Worked example: band gap and effective hole mass of crystals of four elements

The table holds calculated band gap and effective hole mass for 9 crystals of four elements. The method was PBE+D3(BJ), and the program was CP2K. The crystal structures were relaxed beforehand with PBEsol. The mean atomic mass is not a calculated result. It follows from the formula.

| crystal | structure | mean atomic mass (u) | band gap (eV) | hole mass (mₑ) |
|---|---|---|---|---|
| SiGe2SnO8 | C2/m | 35.0 | 1.72 | 1.5 |
| Al4GaAsP4 | I-4 | 37.6 | 1.65 | 0.3 |
| MgZn3CdO5 | Cm | 41.3 | 0.79 | 0.5 |
| MgZn2Cd2O5 | Cm | 46.0 | 0.52 | 0.4 |
| LaAl2BiO6 | P4/nbm | 49.8 | 2.79 | 1.0 |
| Li2GePbS4 | I-4 | 52.7 | 1.14 | 1.0 |
| Mg2Cd2HgSe5 | R3m | 86.9 | 0.48 | 0.2 |
| Rb2Ge2I3Br3 | Cm | 93.7 | 0.49 | 0.1 |
| Al2GaIn2Sb5 | Cm | 96.2 | 0.41 | 0.1 |

The mean effective hole mass is 0.8 mₑ for the 4 crystals that contain oxygen. For the others it is 0.3 mₑ. Crystals with a larger band gap mostly have a larger effective hole mass as well. Not every pair follows the trend. Take Al4GaAsP4 and MgZn3CdO5, with a band gap of 1.65 eV and 0.79 eV. The effective hole mass values are 0.3 mₑ and 0.5 mₑ. So the effective hole mass of Al4GaAsP4 is smaller, against the trend.